# Worked example: elastic constant C11, shear modulus and Poisson's ratio of crystals that contain lead

Consider 19 crystals that contain lead. For each of them, elastic constant C11, shear modulus and Poisson's ratio were calculated with r2SCAN, using VASP 6.6.1, and the results are collected in the table.

| crystal | C11 (GPa) | shear modulus (GPa) | Poisson's ratio |
|---|---|---|---|
| TaAlPb2O6 (P4/mmm) | 377.2 | 118.00 | 0.252 |
| PbGeO3 (cubic perovskite) | 333.9 | 128.43 | 0.243 |
| BaGe2PbO6 (Fm-3m) | 284.0 | 119.53 | 0.227 |
| Ba2TiPbO6 (Fm-3m) | 268.3 | 89.14 | 0.251 |
| Ba2TiPbO6 (P4mm) | 267.5 | 77.95 | 0.244 |
| TaPbAsO6 (P312) | 260.7 | 49.59 | 0.317 |
| PbTiO3 (P4mm) | 238.1 | 42.02 | 0.251 |
| PbO (rock salt) | 177.1 | 40.58 | 0.321 |
| Rh3Pb2Te2 (R-3m) | 143.3 | 40.01 | 0.284 |
| PbO (P4_2/mmc) | 102.4 | 14.74 | 0.397 |
| Pb6SeS5 (P-3m1) | 96.9 | 31.74 | 0.265 |
| SnPb2Se3 (P-3m1) | 90.1 | 30.39 | 0.255 |
| Mg2Pb (antifluorite) | 75.1 | 29.82 | 0.206 |
| MgSnPbTe3 (P3m1) | 74.5 | 24.21 | 0.273 |
| CdPbAs2 (I-42d) | 65.9 | 20.92 | 0.313 |
| AgPb (CsCl type) | 64.6 | 6.20 | 0.451 |
| SrPb2 (CdI2 type) | 64.5 | 15.74 | 0.297 |
| BaPb2 (CdI2 type) | 63.7 | 16.98 | 0.282 |
| CsPbBr3 (cubic perovskite) | 50.3 | 9.23 | 0.311 |

Poisson's ratio and shear modulus tend to move in opposite directions here, a higher Poisson's ratio mostly coming with a lower shear modulus. TaAlPb2O6 runs against this trend. Its Poisson's ratio is higher than that of Mg2Pb (0.252 against 0.206), yet its shear modulus is higher (118.00 GPa against 29.82 GPa). Of all entries, AgPb shows the highest Poisson's ratio (0.451), while Mg2Pb shows the lowest (0.206). Both TaAlPb2O6 and SnPb2Se3 have close values of Poisson's ratio (0.252 and 0.255), yet TaAlPb2O6 has a shear modulus of 118.00 GPa and SnPb2Se3 one of 30.39 GPa.